The table below lists the density and volume per atom of 10 crystals of space group Cmc2_1, calculated with SevenNet-l3i5 in SevenNet 0.13.0.

```
crystal,density (g/cm³),volume per atom (Å³)
SiC,3.062,10.873
Sc2AlN3,3.517,12.506
MgTi2O5,3.550,11.697
Na2NiO2,3.769,12.044
B3SbP2,4.381,13.655
Ag2GeS3,4.615,23.060
MgZnCdO3,5.064,13.668
La2Ti2O7,5.627,13.026
Zn2CdO3,5.845,13.787
TiTaO4,6.425,12.612
```

The density is highest for TiTaO4, where it reaches 6.425 g/cm³, and lowest for SiC, where it comes to 3.062 g/cm³. In most cases, a crystal with a larger volume per atom also has a higher density, though this should be read as a tendency rather than a strict rule. The tendency does not hold for Ag2GeS3 and TiTaO4. With a larger volume per atom (23.060 Å³ against 12.612 Å³), Ag2GeS3 still has a lower density (4.615 g/cm³ against 6.425 g/cm³). The relation we use throughout is that density equals mean atomic mass divided by volume per atom. With the mass in u and the volume in Å³, the factor 1.6605 converts this to g/cm³. The crystals B3SbP2 and Zn2CdO3 have nearly the same volume per atom, 13.655 Å³ and 13.787 Å³, yet their density differs clearly, at 4.381 g/cm³ for B3SbP2 and 5.845 g/cm³ for Zn2CdO3.